### Table of band gaps for crystals that contain arsenic

For 16 crystals that contain arsenic, the band gaps below were calculated with PBEsol0 using PySCF. The structures used here are those relaxed with PBEsol. The formula, not the calculation, gives the mean atomic mass.

```
crystal,structure,mean atomic mass (u),band gap (eV)
Cd2AsCl,P3m1,84,0.0
GaIn3Sb2As2,P3m1,101,0.0
In2SbAs,P3m1,107,0.0
Ga2In2SbAs2P,Pm,84,0.4
Al2BiAs,R3m,84,0.8
Al2GaInSb3As,Pm,85,1.3
Ga3InAs4,P-4m2,78,1.5
AlIn3As3P,P3m1,78,1.5
GaBAs2,P-4m2,58,1.5
AlGa3Sb2As2,P-4m2,79,1.6
AlBAs2,R3m,47,1.6
AlBAs2,P-4m2,47,1.9
LiZnAs,half-Heusler,49,2.0
AlInAsP,P3m1,62,2.1
Ga3InAsP3,P3m1,61,2.1
AlAs,wurtzite,51,3.0
```

Mean atomic mass and band gap tend to run opposite ways: a higher mean atomic mass mostly means a smaller band gap. AlInAsP is an exception: its mean atomic mass is higher than that of AlBAs2 (R3m) (62 u against 47 u), yet its band gap is larger (2.1 eV against 1.6 eV).

The mean atomic mass of Cd2AsCl (84 u) nearly matches that of Al2GaInSb3As (85 u), while the band gap differs clearly, 0.0 eV against 1.3 eV. The 5 crystals that contain antimony have a mean band gap of 0.7 eV, the others one of 1.6 eV.